A table of calculated outward shift of the neighbours, maximum gap near the Fermi level and maximum atomic spin moment for point defects in crystals that contain aluminium

For 10 point defects in crystals that contain aluminium, the outward shift of the neighbours, maximum gap near the Fermi level and maximum atomic spin moment were computed at the PBE level with Quantum ESPRESSO 7.5. The values are given in the table.

```
crystal    crystal structure                                                                         defect  mean outward shift of neighbours (Å)  max. gap near the Fermi level (eV)  max. spin moment of an atom (μB)
AlF3               ReO3 type                                                    F vacancy, cell of 31 atoms                                 -0.02                                4.80                               0.0
LaYAl2O6                 R32                                                    Y vacancy, cell of 39 atoms                                  0.23                                4.56                               0.3
NaAlO2                  R-3m         Na vacancy, +1.2% biaxial strain in the (0001) plane, cell of 27 atoms                                  0.04                                4.53                               0.1
ScAlGa2O6                 R3                                     Ga vacancy (site 2 of 2), cell of 39 atoms                                  0.19                                3.67                               0.4
Ga3AlN4                P-43m                                                   Al vacancy, cell of 31 atoms                                  0.25                                1.40                               0.5
Al2GaInN4                 Cm                                     Ga vacancy (site 1 of 2), cell of 31 atoms                                  0.26                                0.63                               0.5
InAlN2                  P3m1                                                   Al vacancy, cell of 35 atoms                                  0.39                                0.57                               0.5
AlAs             zinc blende                                            Al-on-As antisite, cell of 32 atoms                                  0.09                                0.56                               0.2
Al2AsP                   R3m  Al-on-As antisite, +1.2% biaxial strain in the (0001) plane, cell of 28 atoms                                  0.10                                0.45                               0.2
AlP              zinc blende                                             Al-on-P antisite, cell of 54 atoms                                  0.15                                0.23                               0.3
```

The extremes of the outward shift of the neighbours were 0.39 Å for the Al vacancy in InAlN2 and -0.02 Å for the F vacancy in AlF3. Crystals with a larger maximum atomic spin moment mostly showed a larger outward shift of the neighbours as well. The comparison of the Ga vacancy in ScAlGa2O6 with the Y vacancy in LaYAl2O6 ran counter to this: a maximum atomic spin moment of 0.4 μB against 0.3 μB came with an outward shift of the neighbours of 0.19 Å against 0.23 Å, so the outward shift of the neighbours of the Ga vacancy in ScAlGa2O6 was smaller. Averaged over the 3 crystals that contain nitrogen, the outward shift of the neighbours was 0.30 Å. The remaining crystals averaged 0.11 Å.